# Calculated formation energy, maximum atomic spin moment and volume per atom for crystals of three elements

The formation energy, maximum atomic spin moment and volume per atom of 13 crystals of three elements were computed at the PBE level with VASP. The table below collects the results. With PBE, calculated volumes usually came out slightly too large, and densities correspondingly slightly too low.

\begin{tabular}{lrrrr}
\hline
crystal & structure & formation energy (eV/atom) & max. spin moment of an atom (μB) & volume per atom (Å³) \\
\hline
ScCoIr & Pnma & -0.424 & 1.4 & 16.0 \\
MgCoO2 & Ama2 & -1.629 & 2.5 & 12.6 \\
MnRuP2 & Pmc2\_1 & -0.601 & 0.3 & 12.4 \\
Co4SiP8 & I4\_1/a & -0.243 & 0.0 & 14.2 \\
FeCoSb4 & Fdd2 & -0.104 & 0.9 & 20.4 \\
SrV2Hg2 & C2/m & 0.274 & 0.2 & 23.2 \\
K2Mn5Sn3 & I4/mmm & 0.114 & 3.6 & 24.4 \\
Co2ReSi7 & Cmcm & -0.268 & 0.0 & 13.5 \\
CoRhRu2 & P-6m2 & 0.087 & 1.2 & 13.1 \\
MnCrB8 & C2/m & -0.293 & 0.6 & 7.4 \\
Mn3NiAs8 & P2/m & -0.221 & 1.1 & 15.9 \\
MnRh2Sn & Heusler & -0.418 & 3.8 & 15.6 \\
Mn5CuBi3 & P6\_3/mcm & 0.416 & 3.4 & 18.5 \\
\hline
\end{tabular}

The calculated volume per atom was largest for K2Mn5Sn3 (24.4 Å³) and smallest for MnCrB8 (7.4 Å³). As a tendency, the volume per atom was larger for crystals with a higher formation energy. One exception was CoRhRu2: its formation energy was higher than that of ScCoIr (0.087 eV/atom against −0.424 eV/atom), yet its volume per atom was smaller (13.1 Å³ against 16.0 Å³).